Change in volume per atom and distance to the site's neighbours of point defects in crystals that contain antimony

Below are 15 point defects in crystals that contain antimony. For each, the table gives change in volume per atom and distance to the site's neighbours, calculated with PET-OMAD-S in UPET 0.3.1.

```
crystal      crystal structure                                             defect  change in volume (%)  mean distance to neighbours (Å)
Sr2GaSbO6               P4/mbm                         Pb-doped, cell of 40 atoms                   4.3                            2.136
Ga2SbP                     R3m                                             25% Cd                   2.3                            2.719
Ga2In3Sb4As                R3m                                           11.1% Pb                   0.9                            2.881
GaSb                  wurtzite                         Ge-doped, cell of 36 atoms                   0.3                            2.673
Ag3Sb                     Pmm2  16.7% Zn, −0.5% biaxial strain in the (001) plane                   0.2                            2.979
CsRbSb2O6                Fm-3m                                           12.5% Sn                   0.0                            2.106
Nb3Sb                 P4_2/mmc  4.17% Ti, −1.6% biaxial strain in the (001) plane                  -0.2                            3.007
Sb                        C2/m  6.25% Sn, −1% biaxial strain in the (10-10) plane                  -0.3                            2.939
Ca3Au3Sb2P                 P-6                                            8.33% S                  -0.3                            2.941
Pt7Sb                    Fm-3m                                             25% In                  -0.4                            2.800
Cu2Sb                   P4/nmm                                             25% Sn                  -0.8                            2.736
In2AuSb3                  Imm2                         Ge-doped, cell of 30 atoms                  -1.0                            2.671
BaPtSb                   P-6m2                         Ga-doped, cell of 24 atoms                  -1.2                            2.492
Al3SbAs2                  Imm2                         Se-doped, cell of 30 atoms                  -1.6                            2.573
GaIn2Sb3                  P3m1                                             25% Si                  -3.2                            2.644
```

Change in volume per atom and distance to the site's neighbours do not follow each other in any clear way in this set.